For 12 crystals with the zinc-blende structure, the band gaps were calculated with mBJ, using VASP 6.6.1, and are collected in the table below. The crystal structures were relaxed beforehand with PBEsol. The mean atomic mass is simply worked out from the formula, not obtained from the calculations.

```
crystal,band gap (eV),mean atomic mass (u)
BN,5.80,12.4
MgO,5.81,20.2
AlN,4.81,20.5
BP,2.06,20.9
GaN,2.91,41.9
BAs,1.75,42.9
BeSe,3.58,44.0
ZnS,3.80,48.7
AlAs,2.18,51.0
InN,0.64,64.4
CdS,2.64,72.2
CdSe,1.94,95.7
```

The band gap mostly runs against the mean atomic mass: crystals with a higher mean atomic mass generally show a smaller band gap. The trend does not hold for ZnS and BP. Although ZnS has the higher mean atomic mass, 48.7 u compared with 20.9 u, its band gap of 3.80 eV is larger than that of BP, 2.06 eV. Likewise, the tendency does not hold for CdS and BAs. CdS has the higher mean atomic mass of the two (72.2 u, while BAs has 42.9 u), and yet its band gap (2.64 eV) is larger than that of BAs (1.75 eV).